# Point defects in crystals that contain magnesium: distance to the site's neighbours, maximum gap near the Fermi level and change in volume per atom

For 9 point defects in crystals that contain magnesium, the table gives the distance to the site's neighbours, maximum gap near the Fermi level and change in volume per atom as LDA calculations in Quantum ESPRESSO yield them.

| crystal | crystal structure | defect | mean distance to neighbours (Å) | max. gap near the Fermi level (eV) | change in volume (%) |
|---|---|---|---|---|---|
| MgBi2O6 | P4_2/mnm | 25% As | 1.8490 | 0.942 | −6.770 |
| Mg3Zn5O8 | Pm | 10% Ga | 1.8769 | 1.260 | 0.918 |
| Mg2ZnO3 | P-3m1 | 12.5% Al | 1.9555 | 2.646 | 0.641 |
| MgF2 | rutile | 25% O, −2.4% biaxial strain in the (001) plane | 1.9901 | 5.472 | 1.276 |
| MgZnO2 | R3m | Ag-doped, cell of 32 atoms | 2.1493 | 0.945 | 1.793 |
| MgO | rock salt | 25% F | 2.1621 | 3.105 | 12.531 |
| MgGa2O4 | spinel | Bi-doped, cell of 28 atoms | 2.1951 | 2.155 | 6.678 |
| MgS | P6_3mc | Hg-doped, cell of 32 atoms | 2.5150 | 2.513 | 0.735 |
| MgZn4S5 | R3m | 20% I | 2.8220 | 1.306 | 11.096 |

On the whole, the distance to the site's neighbours grows with the change in volume per atom: where the change in volume per atom is larger, the distance to the site's neighbours is mostly larger too. One exception involves Ag-doped MgZnO2 and Hg-doped MgS. Although Ag-doped MgZnO2 has the larger change in volume per atom, with 1.793 % against 0.735 %, its distance to the site's neighbours of 2.1493 Å is smaller than that of Hg-doped MgS, 2.5150 Å. MgBi2O6 with 25% As has the smallest change in volume per atom of the set and MgO with 25% F the largest, with −6.770 % and 12.531 %.